Calculations with PBE in GPAW provide the lattice parameter a and lattice parameter b of 8 crystals of space group Immm that contain nitrogen, which are given in the table below.

```
crystal	a (Å)	b (Å)
YIn2N3	3.38	4.85
ZrIn2N3	3.35	4.69
YSc2N3	3.28	4.67
Zr2InN3	3.25	4.61
Sc4InN5	3.22	4.55
HfTi2N3	3.09	4.37
Nb2WCN2	3.09	4.39
Sc2AlN3	3.08	4.45
```

Of the crystals listed, YIn2N3 has the largest lattice parameter b, 4.85 Å, and HfTi2N3 the smallest, 4.37 Å. On the whole, the crystals with the larger lattice parameter b are also those with the larger lattice parameter a. Compare Sc2AlN3 with HfTi2N3. The lattice parameter b is larger for Sc2AlN3 (4.45 Å, against 4.37 Å), while the lattice parameter a of Sc2AlN3 is smaller (3.08 Å, against 3.09 Å). For the 4 crystals that contain indium, the lattice parameter b averages 4.67 Å, against 4.47 Å for the other crystals.